### Calculated values of mean nearest-neighbour distance and surface energy: films with (11-20) faces

The following values of mean nearest-neighbour distance and surface energy for 16 films with (11-20) faces are calculated, not measured. The calculations used CHGNet 0.3.0 as implemented in the chgnet package.

```
crystal,crystal structure,film,mean nearest-neighbour distance (Å),surface energy (J/m²)
CoRh(11-20),R-3m,5.3 Å,2.4492,1.8
FeCu(11-20),R-3m,8.7 Å,2.4764,1.4
GaAlN2(11-20),R3m,4.7 Å,1.8443,1.4
CoPd(11-20),R-3m,5.4 Å,2.4476,1.3
MgZnO2(11-20),P3m1,6.6 Å,1.9385,1.0
LaYO3(11-20),P3m1,5.7 Å,2.2333,1.0
Sc2Al(11-20),P6_3/mmc,4.9 Å,2.9594,0.8
La2ZnNiO6(11-20),R-3,11.0 Å,2.0077,0.7
Y2ZnNiO6(11-20),R-3,10.9 Å,1.9805,0.6
CoPdO2(11-20),R-3m,4.3 Å,1.8919,0.6
Al5As3P2(11-20),R3m,6.0 Å,2.3814,0.5
AlBN2(11-20),P3m1,7.1 Å,1.5824,0.3
AlGa2As3(11-20),P3m1,10.1 Å,2.4462,0.3
GaInSbAs(11-20),R3m,6.5 Å,2.5706,0.2
SnPbTe2(11-20),R-3m,6.8 Å,3.0890,0.2
In2SbAs(11-20),R3m,8.9 Å,2.6773,0.1
```

No clear trend links the mean nearest-neighbour distance to the surface energy among these crystals. The largest mean nearest-neighbour distance here belongs to SnPbTe2(11-20) (3.0890 Å), and the smallest to AlBN2(11-20) (1.5824 Å).